A table of density of states near the Fermi level and lattice parameter a for crystals of the Cu3Au type

This table gives calculated values of density of states near the Fermi level and lattice parameter a for 8 crystals of the Cu3Au type. The calculations were done with r2SCAN in VASP. The mean atomic mass is included for comparison. It follows from the formula rather than from the calculations.

```json
[
  {"crystal": "AlFe3", "DOS within 0.2 eV of the Fermi level (states/eV per atom)": 0.39, "a (Å)": 3.640, "mean atomic mass (u)": 49},
  {"crystal": "LiGa3", "DOS within 0.2 eV of the Fermi level (states/eV per atom)": 0.31, "a (Å)": 4.003, "mean atomic mass (u)": 54},
  {"crystal": "Cu3Pd", "DOS within 0.2 eV of the Fermi level (states/eV per atom)": 0.34, "a (Å)": 3.678, "mean atomic mass (u)": 74},
  {"crystal": "HfCo3", "DOS within 0.2 eV of the Fermi level (states/eV per atom)": 0.96, "a (Å)": 3.697, "mean atomic mass (u)": 89},
  {"crystal": "TiIr3", "DOS within 0.2 eV of the Fermi level (states/eV per atom)": 0.66, "a (Å)": 3.857, "mean atomic mass (u)": 156},
  {"crystal": "ZrHg3", "DOS within 0.2 eV of the Fermi level (states/eV per atom)": 0.83, "a (Å)": 4.418, "mean atomic mass (u)": 173},
  {"crystal": "Ta3Hg", "DOS within 0.2 eV of the Fermi level (states/eV per atom)": 1.21, "a (Å)": 4.183, "mean atomic mass (u)": 186},
  {"crystal": "Ir3Pb", "DOS within 0.2 eV of the Fermi level (states/eV per atom)": 1.29, "a (Å)": 4.023, "mean atomic mass (u)": 196}
]
```

In most cases, a crystal whose mean atomic mass is higher also has a larger lattice parameter a. Compare HfCo3 with LiGa3. Although HfCo3 has the higher mean atomic mass of the two (89 u and 54 u), its lattice parameter a of 3.697 Å is smaller than the 4.003 Å of LiGa3. The largest lattice parameter a in this table is that of ZrHg3, 4.418 Å, while the smallest is that of AlFe3, 3.640 Å.